Comparing longitudinal speed of sound, Poisson's ratio, transverse speed of sound and minimum optical phonon frequency across crystals that contain lutetium

We calculated longitudinal speed of sound, Poisson's ratio, transverse speed of sound and minimum optical phonon frequency for 13 crystals that contain lutetium. The method was MACE-MPA-0+D3(BJ) and the program was MACE 0.3.16. The results are collected in the table below.

```
crystal	structure	longitudinal speed of sound (km/s)	Poisson's ratio	transverse speed of sound (km/s)	min. optical phonon at Γ (cm⁻¹)
LuGa3O6	Cm	5.6	0.3189	2.898	68
LaLuSe3	Pnma	3.8	0.3024	2.008	29
Lu2GaBiO6	P-6m2	5.0	0.3648	2.307	-177
Lu2YGaO6	P-6m2	5.6	0.3210	2.880	-90
Lu2ScGaO6	P-6m2	6.0	0.3036	3.165	69
LuAlGa2O6	Cm	5.9	0.3149	3.042	93
Lu2AlGaIn2N6	Pm	6.2	0.2754	3.425	86
LuInSi2O7	C2	6.5	0.3091	3.428	99
LuAlGa2O6	R3	6.5	0.3042	3.451	141
LuYO3	P2_1/m	5.4	0.3519	2.566	89
K2LaLuTe4	C2/m	3.0	0.2482	1.762	51
Lu3NbO7	Pnma	5.3	0.2826	2.940	34
Lu2AlGaO6	P-6m2	6.0	0.2961	3.221	79
```

Compare the columns for minimum optical phonon frequency and longitudinal speed of sound. Where the minimum optical phonon frequency is higher, the longitudinal speed of sound is mostly higher too. The tendency does not hold everywhere. Take LuYO3 and Lu2ScGaO6. The minimum optical phonon frequency of LuYO3 is 89 cm⁻¹ and that of Lu2ScGaO6 is 69 cm⁻¹, so LuYO3 has the higher minimum optical phonon frequency. Even so, the longitudinal speed of sound of LuYO3 is lower than that of Lu2ScGaO6, 5.4 km/s compared with 6.0 km/s. For the minimum optical phonon frequency, a mean of 100 cm⁻¹ holds for the 4 crystals that contain aluminium, and a mean of 19 cm⁻¹ for the others. A negative value in this phonon table is not a real frequency. It is an imaginary one, and its presence tells us the structure is not stable in this form.